**Computed elastic constant C44, Grüneisen parameter, entropy at 298 K and heat capacity at 300 K for a set of crystals that contain carbon**

Here we look at 10 crystals that contain carbon. For each of them the table gives the elastic constant C44, Grüneisen parameter, entropy at 298 K and heat capacity at 300 K, calculated with PET-OMAD-S in UPET 0.3.1.

| crystal | structure | C44 (GPa) | Grüneisen parameter at 300 K | entropy at 298 K (J/(K·mol of atoms)) | isobaric heat capacity at 300 K (J/(K·mol of atoms)) |
|---|---|---|---|---|---|
| K2PdC2 | P-3m1 | 5.32 | 1.147 | 33.9 | 22 |
| CdCN2 | R-3m | 9.44 | 1.136 | 21.9 | 18 |
| LaC2 | I4/mmm | 20.32 | 2.505 | 25.5 | 21 |
| Y3InC | Pm-3m | 59.51 | 0.958 | 34.7 | 23 |
| Sc3SnC | Pm-3m | 75.04 | 1.233 | 25.1 | 22 |
| Ti3AlC | Pm-3m | 76.86 | 1.097 | 20.8 | 20 |
| ZrTa2C3 | I4/mmm | 115.25 | 1.752 | 20.4 | 19 |
| ZrNbC2 | P4/mmm | 123.10 | 1.854 | 17.2 | 19 |
| Ti4C3N | Pm-3m | 143.19 | 1.476 | 13.0 | 17 |
| TiTaC2 | R-3m | 193.43 | 2.002 | 16.8 | 18 |

Among the crystals in the table, TiTaC2 has the highest elastic constant C44 (193.43 GPa), and K2PdC2 has the lowest elastic constant C44 (5.32 GPa). If we compare the elastic constant C44 with the entropy at 298 K, we see a general tendency for a higher elastic constant C44 to come with a lower entropy at 298 K. Y3InC and CdCN2 are one example that goes against this tendency. Y3InC has the higher elastic constant C44 (59.51 GPa against 9.44 GPa), but its entropy at 298 K is higher: 34.7 J/(K·mol of atoms) against 21.9 J/(K·mol of atoms).